The electron affinity, ionisation energy and band gap of the 9 films that contain oxygen in the following table are calculated values, obtained with PBE+D3(BJ) as implemented in Quantum ESPRESSO. The geometries were taken from an earlier relaxation with PBE.

```json
[
  {"crystal": "SiO2(100)", "crystal structure": "–", "film": "8 Å, O at the surface", "electron affinity (eV)": 4.0, "ionisation energy (eV)": 8.6, "band gap (eV)": 4.60},
  {"crystal": "GeO2(100)", "crystal structure": "rutile", "film": "6.7 Å", "electron affinity (eV)": 6.3, "ionisation energy (eV)": 8.4, "band gap (eV)": 2.18},
  {"crystal": "LaClO(100)", "crystal structure": "P4/nmm", "film": "4.1 Å", "electron affinity (eV)": 2.2, "ionisation energy (eV)": 6.9, "band gap (eV)": 4.73},
  {"crystal": "Al2O3(11-20)", "crystal structure": "R-3", "film": "4.8 Å", "electron affinity (eV)": 3.5, "ionisation energy (eV)": 6.9, "band gap (eV)": 3.40},
  {"crystal": "Ge2N2O(110)", "crystal structure": "–", "film": "9 Å, N at the surface", "electron affinity (eV)": 5.1, "ionisation energy (eV)": 6.8, "band gap (eV)": 1.69},
  {"crystal": "GeSnO4(100)", "crystal structure": "Pmn2_1", "film": "9.3 Å", "electron affinity (eV)": 6.3, "ionisation energy (eV)": 6.7, "band gap (eV)": 0.38},
  {"crystal": "MgO(110)", "crystal structure": "rock salt", "film": "7.5 Å", "electron affinity (eV)": 2.7, "ionisation energy (eV)": 4.6, "band gap (eV)": 1.88},
  {"crystal": "Si2SO3(100)", "crystal structure": "–", "film": "8 Å, S at the surface", "electron affinity (eV)": 3.7, "ionisation energy (eV)": 4.4, "band gap (eV)": 0.72},
  {"crystal": "Cs2O(11-20)", "crystal structure": "–", "film": "8 Å, Cs at the surface", "electron affinity (eV)": 1.4, "ionisation energy (eV)": 2.0, "band gap (eV)": 0.59}
]
```

The band gap and the ionisation energy tend to rise together: where the band gap is larger, the ionisation energy is mostly higher too. Si2SO3(100) and GeSnO4(100) go against this: Si2SO3(100) has the larger band gap of the two (0.72 eV against 0.38 eV), yet its ionisation energy is lower (4.4 eV against 6.7 eV). Of all the crystals in the table, LaClO(100) shows the largest band gap (4.73 eV) and GeSnO4(100) the smallest (0.38 eV).